Calculated Young's modulus and elastic constant C12 for crystals of space group P4mm

For 10 crystals of space group P4mm I calculated the Young's modulus and elastic constant C12 with SevenNet-l3i5, using SevenNet 0.13.0, and collected the results below.

```
crystal     Young's modulus (GPa)  C12 (GPa)
Mn2Cu2BiAs                   65.0       38.6
CaPd2AsP                     60.7       69.6
LaCeTa2Te2                   31.8       70.5
ScHf3Al12                    86.4       92.3
CuBiO2                       33.1       99.0
Fe2Ag3Pd3                    91.8      101.1
FeCu2MoSb2                   55.4      124.3
TiCoAuMo                     98.5      158.1
Ti3VCN3                     368.1      204.8
Co3Ni3Pt2                   245.9      211.1
```

Crystals with a higher Young's modulus mostly have a higher elastic constant C12 as well, though not in every case. Compare Mn2Cu2BiAs and CuBiO2: Mn2Cu2BiAs has a Young's modulus of 65.0 GPa and CuBiO2 one of 33.1 GPa, so Mn2Cu2BiAs has the higher Young's modulus. Its elastic constant C12 is lower, though: 38.6 GPa for Mn2Cu2BiAs, 99.0 GPa for CuBiO2. Ti3VCN3 has the highest Young's modulus in the table at 368.1 GPa, and LaCeTa2Te2 the lowest at 31.8 GPa.